Summary of minimum direct gaps for crystals that contain germanium

Listed are 18 crystals that contain germanium with their minimum direct gaps, as calculated by PBE in GPAW. Relaxation of the structures had been carried out beforehand with PBEsol. Mean atomic masses were determined from the formulae and are not outputs of the calculations.

```
crystal            minimum direct gap (eV)  mean atomic mass (u)
Ge2Bi2Te3Se2 (Cm)                      0.3                   123
Si10GeSn (Cm)                          0.3                    39
Si5Ge3 (Amm2)                          0.5                    45
Si11Ge (Cm)                            0.6                    32
Si3Ge (R3m)                            1.1                    39
GeSnCO (R3m)                           1.6                    55
GeTeO4 (Cmmm)                          1.6                    44
Zr2SiGeO8 (Pmm2)                       1.7                    34
SiGe2SnO8 (Cmm2)                       1.8                    35
SiGe3O8 (Cmmm)                         2.3                    31
Hf3GeO8 (Cmmm)                         2.5                    61
WSiGe2O8 (P3)                          3.1                    40
Si2GeSnO8 (C2)                         3.5                    31
ZrHfGe2O6 (R3m)                        3.6                    51
Mg2SiGeN4 (P2_1)                       3.7                    26
Zr2HfGeO8 (I-4)                        4.4                    47
ZrHfGe2O8 (I-4m2)                      4.4                    45
Si2GeO6 (C222)                         4.8                    25
```

Among the 12 crystals that contain oxygen, the minimum direct gap averages 2.9 eV, against 1.1 eV among the others. No clear relation between the mean atomic mass and the minimum direct gap is found in this table.